The table below lists the calculated substitution energy and distance to the site's neighbours of 13 point defects in crystals that contain tantalum, obtained with PET-OMAD-S in UPET.

| crystal | crystal structure | defect | substitution energy (eV) | mean distance to neighbours (Å) |
|---|---|---|---|---|
| TaPbS2 | P6_3/mmc | In-doped, cell of 32 atoms | 0.008 | 2.881 |
| TaAl3 | Cmmm | Hf-doped, cell of 36 atoms | -0.332 | 2.877 |
| BaTaO3 | cubic perovskite | Sr-doped, cell of 40 atoms | 0.050 | 2.847 |
| Ta4SeS | P4mm | Br-doped, cell of 24 atoms | 1.664 | 2.829 |
| TaWSi2Ge2 | Amm2 | Al-doped, cell of 36 atoms | -0.113 | 2.694 |
| TaNbAsP | Imm2 | Ge-doped, cell of 36 atoms | 0.699 | 2.600 |
| Ta3NbS8 | – | Cl-doped, sheet, cell of 36 atoms | -0.735 | 2.531 |
| TaP | WC type | W-doped, cell of 36 atoms | 1.017 | 2.489 |
| Ta2NbN3 | R32 | Zr-doped, cell of 24 atoms | -0.630 | 2.263 |
| HfTa4C5 | R-3m | Nb-doped, cell of 40 atoms | 0.998 | 2.258 |
| Ta3CN2 | P-6m2 | Nb-doped, cell of 24 atoms | 0.059 | 2.217 |
| TaW7N8 | Pm | Ti-doped, cell of 32 atoms | -4.079 | 2.179 |
| TaN | P-62m | Nb-doped, cell of 36 atoms | -0.011 | 2.056 |

The substitution energy ranges from -4.079 eV for Ti-doped TaW7N8 up to 1.664 eV for Br-doped Ta4SeS. For this set, knowing distance to the site's neighbours tells us little about substitution energy. If only the 4 crystals that contain nitrogen are taken, the mean substitution energy is -1.165 eV. Without them it is 0.362 eV.